Computed density of states near the Fermi level and surface energy for a set of films with (010) faces

Listed below are 16 films with (010) faces, each with its density of states near the Fermi level and surface energy as calculated with PBEsol in Quantum ESPRESSO.

| crystal | crystal structure | film | DOS within 0.2 eV of the Fermi level (states/eV per atom) | surface energy (J/m²) |
|---|---|---|---|---|
| TcO2(010) | P2_1/c | 9.5 Å | 0.54 | 1.81 |
| WP2(010) | Cmc2_1 | 5.6 Å | 0.80 | 1.66 |
| ZrHf2Ti2N5(010) | Imm2 | 8.8 Å | 0.46 | 1.59 |
| Ta4V(010) | Fmmm | 9.2 Å | 1.33 | 2.54 |
| WSiGe(010) | Cm | 9.2 Å | 0.57 | 2.20 |
| NiPtSiGe(010) | P2_1/m | 5.3 Å | 0.50 | 1.69 |
| NiAs2(010) | Pnnm | 5.8 Å | 0.79 | 1.25 |
| Zr2Ti2NbN5(010) | Immm | 8.8 Å | 0.40 | 1.47 |
| Pd7Se2(010) | P2_1/c | 5.3 Å | 0.90 | 1.19 |
| CoPtSi2(010) | Pmc2_1 | 11.8 Å | 0.31 | 2.37 |
| PdSi(010) | Pnma | 8.6 Å | 0.41 | 1.63 |
| NbW4(010) | Fmmm | 9.0 Å | 0.70 | 3.35 |
| TiVS2(010) | Pmc2_1 | 11.6 Å | 0.66 | 1.84 |
| TiSi(010) | Pnma | 7.3 Å | 0.67 | 2.19 |
| NiSi(010) | Pmmn | 6.5 Å | 0.36 | 1.92 |
| TiNbGe2(010) | Cmmm | 9.4 Å | 0.69 | 1.26 |

- The density of states near the Fermi level ranges from 0.31 states/eV per atom for CoPtSi2(010) to 1.33 states/eV per atom for Ta4V(010).
- Within this set, knowing the density of states near the Fermi level gives no clear indication of the surface energy.
- Among the 6 crystals that contain silicon, the mean density of states near the Fermi level is 0.47 states/eV per atom, compared with 0.73 states/eV per atom for the remaining ones.